# Table of crystals that contain germanium: Young's modulus, elastic constant C33 and elastic constant C13

This table covers 12 crystals that contain germanium. For each, the Young's modulus, elastic constant C33 and elastic constant C13 were computed with PBEsol. The unnamed code was used.

```
crystal               Young's modulus (GPa)  C33 (GPa)  C13 (GPa)
SiGe (wurtzite)                       138.2        191       28.9
Ge3TeSeS (P3m1)                        72.8         57       29.5
GePbC2 (P3m1)                         215.6        313       52.8
Zn2SiGeAs4 (I-4)                      105.8        108       53.0
MgZnSiGeP4 (I-4)                      102.1        110       62.9
FeGe2 (P4/mmm)                        209.3        338       68.3
YAgGe (P-62m)                         144.5        160       68.5
Sc2Ga4FeGe2 (I4/mmm)                  122.2        185       70.8
Cd2GeSnO6 (R3)                        208.2        198      108.7
W3Ge4 (I4/mmm)                        366.2        370      127.0
WGe2 (P6_222)                         268.0        374      135.0
ZrHfGe2O8 (I-4)                       247.0        330      138.6
```

The elastic constant C33 ranges from 57 GPa for Ge3TeSeS to 374 GPa for WGe2. The Young's modulus and the elastic constant C33 tend to rise together. A higher Young's modulus is mostly found with a higher elastic constant C33.

One exception is GePbC2 compared with FeGe2: GePbC2 has the higher Young's modulus of the two (215.6 GPa against 209.3 GPa), yet its elastic constant C33 is lower (313 GPa against 338 GPa). For FeGe2, the Young's modulus is 209.3 GPa, and for Cd2GeSnO6, 208.2 GPa. These are nearly the same. The elastic constant C33 values, 338 GPa and 198 GPa, are not. Averaged over the 3 crystals that contain silicon, the elastic constant C33 is 136 GPa. Averaged over the others, it is 258 GPa.